Using MACE at the MACE-MPA-0 level, we obtained the formation energy and volume per atom of 10 crystals of space group R3m that contain carbon, as listed below.

<table>
<tr><th>crystal</th><th>formation energy (eV/atom)</th><th>volume per atom (Å³)</th></tr>
<tr><td>TaVCN</td><td>−0.794</td><td>10.06</td></tr>
<tr><td>ZrNbCN</td><td>−1.085</td><td>11.81</td></tr>
<tr><td>ZrHfCN</td><td>−1.426</td><td>12.27</td></tr>
<tr><td>Ta4C3</td><td>−0.617</td><td>12.27</td></tr>
<tr><td>Ga2CO</td><td>−0.528</td><td>12.65</td></tr>
<tr><td>Si3GeSnC3</td><td>0.245</td><td>14.22</td></tr>
<tr><td>HfTiSiC</td><td>−0.722</td><td>14.37</td></tr>
<tr><td>Si9C</td><td>0.178</td><td>18.53</td></tr>
<tr><td>Si5Ge4C</td><td>0.231</td><td>19.56</td></tr>
<tr><td>K4ZnSeC</td><td>0.023</td><td>32.15</td></tr>
</table>

There is a clear tendency for the formation energy to be higher in crystals whose volume per atom is larger. Exceptions do occur. K4ZnSeC has a larger volume per atom than Si3GeSnC3 (32.15 Å³ against 14.22 Å³), yet its formation energy is lower (0.023 eV/atom against 0.245 eV/atom). For the 3 entries that contain nitrogen, the mean formation energy is −1.102 eV/atom, against −0.170 eV/atom for the others.